## Crystals of two elements: band gaps

This table records the band gaps calculated for 7 crystals of two elements. PySCF was used with PBE0 throughout. All crystals were taken in structures that had already been relaxed with r2SCAN. No calculation was needed for the mean atomic mass, which followed from the formula.

```json
[
  {"crystal": "BaSb", "structure": "P-6m2", "band gap (eV)": 1.3, "mean atomic mass (u)": 129.5},
  {"crystal": "InI", "structure": "zinc blende", "band gap (eV)": 3.3, "mean atomic mass (u)": 120.9},
  {"crystal": "LaBr3", "structure": "P6_3/m", "band gap (eV)": 5.4, "mean atomic mass (u)": 94.7},
  {"crystal": "SiSn", "structure": "P-6m2", "band gap (eV)": 1.4, "mean atomic mass (u)": 73.4},
  {"crystal": "Si3As4", "structure": "P-43m", "band gap (eV)": 1.6, "mean atomic mass (u)": 54.8},
  {"crystal": "RbN3", "structure": "P4/mmm", "band gap (eV)": 5.8, "mean atomic mass (u)": 31.9},
  {"crystal": "LiCl", "structure": "rock salt", "band gap (eV)": 8.5, "mean atomic mass (u)": 21.2}
]
```

The calculated band gap was largest for LiCl (8.5 eV) and smallest for BaSb (1.3 eV). Crystals with a larger band gap mostly had a lower mean atomic mass. InI and SiSn went against this. With a band gap of 3.3 eV, InI exceeded SiSn, at 1.4 eV, yet the mean atomic mass of InI was 120.9 u and thus higher than the 73.4 u of SiSn.